The table covers 7 crystals of space group P-4m2. For each one it lists the band gap and lattice parameter a, as calculated in Quantum ESPRESSO 7.5 with PBEsol+U.

```json
[
  {"crystal": "Zn2SeS", "band gap (eV)": 1.638, "a (Å)": 3.8909},
  {"crystal": "MgZn3Se4", "band gap (eV)": 1.542, "a (Å)": 4.0323},
  {"crystal": "Al3CuAs2Se2", "band gap (eV)": 1.242, "a (Å)": 3.9739},
  {"crystal": "Zn3CdSe4", "band gap (eV)": 0.978, "a (Å)": 4.0544},
  {"crystal": "Zn3HgSe4", "band gap (eV)": 0.474, "a (Å)": 4.0606},
  {"crystal": "Al3AuAs2Se2", "band gap (eV)": 0.432, "a (Å)": 4.0104},
  {"crystal": "ZnHgSe2", "band gap (eV)": 0.000, "a (Å)": 4.1444}
]
```

Here band gap and lattice parameter a tend to go in opposite directions: where the band gap is larger, the lattice parameter a is mostly smaller. A counterexample is Zn3CdSe4, which has a larger band gap than Al3AuAs2Se2 (0.978 eV against 0.432 eV) and still a lattice parameter a that is larger (4.0544 Å against 4.0104 Å). The largest lattice parameter a in the table belongs to ZnHgSe2, at 4.1444 Å, and the smallest to Zn2SeS, at 3.8909 Å.